We calculated the elastic constant C44 and shear modulus of 12 crystals that contain titanium using SevenNet-0 as implemented in SevenNet, and the results are collected in the following table.

```json
[
  {"crystal": "Ti2GaCo3 (P6_3/mmc)", "C44 (GPa)": 22, "shear modulus (GPa)": 41.6},
  {"crystal": "TiNbRhMo (F-43m)", "C44 (GPa)": 34, "shear modulus (GPa)": 28.1},
  {"crystal": "TiVCr2C2 (P4mm)", "C44 (GPa)": 37, "shear modulus (GPa)": 67.8},
  {"crystal": "TiRu (CsCl type)", "C44 (GPa)": 47, "shear modulus (GPa)": 51.3},
  {"crystal": "Ti2TaCo8W (R3m)", "C44 (GPa)": 54, "shear modulus (GPa)": 61.1},
  {"crystal": "TiTaCo3Ru3 (P-4m2)", "C44 (GPa)": 54, "shear modulus (GPa)": 38.0},
  {"crystal": "TiW2CN2 (P-6m2)", "C44 (GPa)": 58, "shear modulus (GPa)": 79.8},
  {"crystal": "TiMoCN (R3m)", "C44 (GPa)": 70, "shear modulus (GPa)": 58.5},
  {"crystal": "TiNiWMo (F-43m)", "C44 (GPa)": 70, "shear modulus (GPa)": 47.1},
  {"crystal": "NaLaTi2O6 (P4/mmm)", "C44 (GPa)": 73, "shear modulus (GPa)": 83.5},
  {"crystal": "Ti3Nb2N5 (R-3m)", "C44 (GPa)": 165, "shear modulus (GPa)": 96.1},
  {"crystal": "Hf2TiC3 (P-3m1)", "C44 (GPa)": 169, "shear modulus (GPa)": 143.6}
]
```

- Among the crystals in the table, Hf2TiC3 has the highest elastic constant C44 (169 GPa), whereas Ti2GaCo3 has the lowest (22 GPa).
- A higher elastic constant C44 is mostly found in crystals whose shear modulus is also higher.
- Not all pairs follow the trend. For TiVCr2C2, the shear modulus is higher than for TiNiWMo (67.8 GPa against 47.1 GPa), while the elastic constant C44 of TiVCr2C2 (37 GPa) is lower than that of TiNiWMo (70 GPa).